## Crystals that contain caesium compared by band gap, density and mean nearest-neighbour distance

The table below lists the band gap, density and mean nearest-neighbour distance of 9 crystals that contain caesium, as calculated with PBE+D3 in CP2K 2026.2.

| crystal | structure | band gap (eV) | density (g/cm³) | mean nearest-neighbour distance (Å) |
|---|---|---|---|---|
| CsCdH3 | cubic perovskite | 0.00 | 5.182 | 2.33 |
| CsLaS2 | R-3m | 2.42 | 4.264 | 3.08 |
| Cs2BaPbCl6 | P4/mmm | 2.72 | 3.383 | 3.13 |
| CsPbIBrCl | Pmmm | 1.37 | 4.460 | 3.20 |
| CsPbBr3 | cubic perovskite | 1.78 | 4.614 | 3.21 |
| Cs2Pb2I3Br2Cl | Fmmm | 1.30 | 4.568 | 3.26 |
| CsPbI2Br | P4/mmm | 1.20 | 4.666 | 3.33 |
| Cs2NaBiI6 | I4/mmm | 1.91 | 4.399 | 3.34 |
| CsBi2 | cubic Laves | 0.00 | 7.765 | 3.67 |

The table shows a broad inverse tendency: where the density is higher, the band gap is usually smaller. One departure concerns CsPbBr3 and CsPbIBrCl. With a density of 4.614 g/cm³, CsPbBr3 exceeds CsPbIBrCl (4.460 g/cm³), while its band gap, at 1.78 eV, is larger than that of CsPbIBrCl, at 1.37 eV.